## Computed values of volume per atom, effective electron mass and effective hole mass for crystals of three elements

The table below lists the volume per atom, effective electron mass and effective hole mass of 12 crystals of three elements, as calculated with WC in SIESTA 5.4.2.

| crystal | structure | volume per atom (Å³) | electron mass (mₑ) | hole mass (mₑ) |
|---|---|---|---|---|
| In5AsP4 | I-4m2 | 26.3 | 0.03 | 0.1 |
| AlInAs2 | I-42d | 25.6 | 0.05 | 0.2 |
| Zn5Se4S | I-4m2 | 22.3 | 0.11 | 0.3 |
| Y2GaN3 | I4/mmm | 13.2 | 0.23 | 0.3 |
| BaAg2O2 | I4_1/amd | 18.1 | 0.82 | 0.6 |
| Zr3Hf3N8 | R-3m | 13.2 | 0.24 | 0.6 |
| GaInS3 | Cc | 23.5 | 0.20 | 0.6 |
| CaSiO3 | cubic perovskite | 9.2 | 0.49 | 0.9 |
| Si3Ge3N8 | Pm | 11.6 | 0.42 | 1.2 |
| KNa2Cl3 | Immm | 25.3 | 0.41 | 1.5 |
| MgSnO3 | R-3 | 11.6 | 0.27 | 1.9 |
| SnSiO4 | I4_1/amd | 10.9 | 0.28 | 2.3 |

The effective hole mass and the volume per atom are seen to move in opposite directions in most cases, so that crystals with a larger effective hole mass tend to show a smaller volume per atom. If KNa2Cl3 is compared with Y2GaN3, the tendency is seen to be reversed. The effective hole mass of KNa2Cl3 (1.5 mₑ) is larger than that of Y2GaN3 (0.3 mₑ), whereas its volume per atom (25.3 Å³) is larger than that of Y2GaN3 (13.2 Å³). The largest volume per atom in the table is found for In5AsP4, at 26.3 Å³, and the smallest volume per atom for CaSiO3, at 9.2 Å³.